Let us work through a set of 9 crystals of space group Imm2. Their Debye temperature and bulk modulus were calculated with UPET 0.3.1 at the PET-OMat-S level and are listed below.

| crystal | elastic Debye temperature (K) | bulk modulus (GPa) |
|---|---|---|
| Ge7Sn3 | 273 | 48.40 |
| GaIn4As5 | 245 | 50.13 |
| Zn5TeSeS3 | 292 | 59.52 |
| AlGa2In2P5 | 366 | 69.71 |
| Al5Ga2InAs2N6 | 496 | 118.23 |
| VZnNi | 370 | 161.16 |
| ZrHf3N4 | 502 | 237.81 |
| AlWN2 | 569 | 270.78 |
| ZrWN2 | 612 | 291.14 |

The highest bulk modulus in the table belongs to ZrWN2 (291.14 GPa). The lowest belongs to Ge7Sn3 (48.40 GPa). As a rule, bulk modulus and Debye temperature move together in this table. A higher bulk modulus tends to come with a higher Debye temperature, though not in every case.

Compare GaIn4As5 and Ge7Sn3. GaIn4As5 has the higher bulk modulus, 50.13 GPa against 48.40 GPa. But its Debye temperature, 245 K, is lower than the 273 K of Ge7Sn3. Among the crystals, 4 contain nitrogen. Their bulk modulus averages 229.49 GPa, and that of the other crystals averages 77.78 GPa.

Calculations like these do not show whether all of these crystals can be made, and some of them exist only on paper.